# Calculated maximum shift of a host atom and density of states near the Fermi level of point defects in crystals that contain oxygen

This table collects calculated maximum shift of a host atom and density of states near the Fermi level for 6 point defects in crystals that contain oxygen, obtained with PBEsol as implemented in Quantum ESPRESSO.

| crystal | crystal structure | defect | max. shift of a host atom (Å) | DOS within 0.4 eV of the Fermi level (states/eV per atom) |
|---|---|---|---|---|
| LiInO | P4/mmm | O vacancy, cell of 23 atoms | 0.20 | 0.18 |
| LaYCuO4 | I4mm | Y interstitial, cell of 36 atoms | 1.68 | 0.07 |
| Ba2ZrTaO6 | P4/mmm | O vacancy (next to 2 Zr), cell of 29 atoms | 0.13 | 0.25 |
| BaSrNb2O6 | P4/mmm | O vacancy (site 2 of 3), cell of 29 atoms | 0.09 | 0.28 |
| Zr4O | Pm-3m | Zr vacancy (12-fold site), cell of 39 atoms | 0.03 | 0.87 |
| RuO2 | P4_2/mnm | F interstitial, cell of 25 atoms | 0.65 | 0.63 |

The maximum shift of a host atom ranges from 0.03 Å for the Zr vacancy in Zr4O to 1.68 Å for the Y interstitial in LaYCuO4. Where the maximum shift of a host atom is larger, the density of states near the Fermi level is in most cases lower. For the F interstitial in RuO2 and the O vacancy in Ba2ZrTaO6, the tendency is reversed. Although the F interstitial in RuO2 has the larger maximum shift of a host atom (0.65 Å against 0.13 Å), its density of states near the Fermi level of 0.63 states/eV per atom is higher than that of the O vacancy in Ba2ZrTaO6, 0.25 states/eV per atom.